Minimum direct gaps of crystals that contain tellurium

The table below collects the minimum direct gaps for 10 crystals that contain tellurium, computed with PBE in PySCF 2.15.1. Just so it's clear where the structures come from, they had been relaxed with PBE+D3(BJ) beforehand, not with the method used for these values. Keep in mind that the mean atomic mass is not an output of the calculations, because the formula fixes it.

```json
[
  {"crystal": "Mo2TeSe3", "structure": "P3m1", "minimum direct gap (eV)": 1.125, "mean atomic mass (u)": 92.7},
  {"crystal": "WTeSe", "structure": "P-3m1", "minimum direct gap (eV)": 1.389, "mean atomic mass (u)": 130.1},
  {"crystal": "InTe", "structure": "R3m", "minimum direct gap (eV)": 0.207, "mean atomic mass (u)": 121.2},
  {"crystal": "WMoTe2Se2", "structure": "P-6m2", "minimum direct gap (eV)": 0.517, "mean atomic mass (u)": 115.5},
  {"crystal": "YBiTe3", "structure": "R3m", "minimum direct gap (eV)": 0.905, "mean atomic mass (u)": 136.1},
  {"crystal": "WMoTe4", "structure": "P-6m2", "minimum direct gap (eV)": 0.976, "mean atomic mass (u)": 131.7},
  {"crystal": "MoSnTeO8", "structure": "P3m1", "minimum direct gap (eV)": 1.458, "mean atomic mass (u)": 42.8},
  {"crystal": "Mo2Te3Se", "structure": "P3m1", "minimum direct gap (eV)": 0.908, "mean atomic mass (u)": 108.9},
  {"crystal": "Mo4Te2Se3S3", "structure": "P3m1", "minimum direct gap (eV)": 0.591, "mean atomic mass (u)": 81.0},
  {"crystal": "WTeSe", "structure": "P6_3mc", "minimum direct gap (eV)": 1.393, "mean atomic mass (u)": 130.1}
]
```

Here the mean atomic mass doesn't say much about the minimum direct gap, and the two don't line up in any clear way.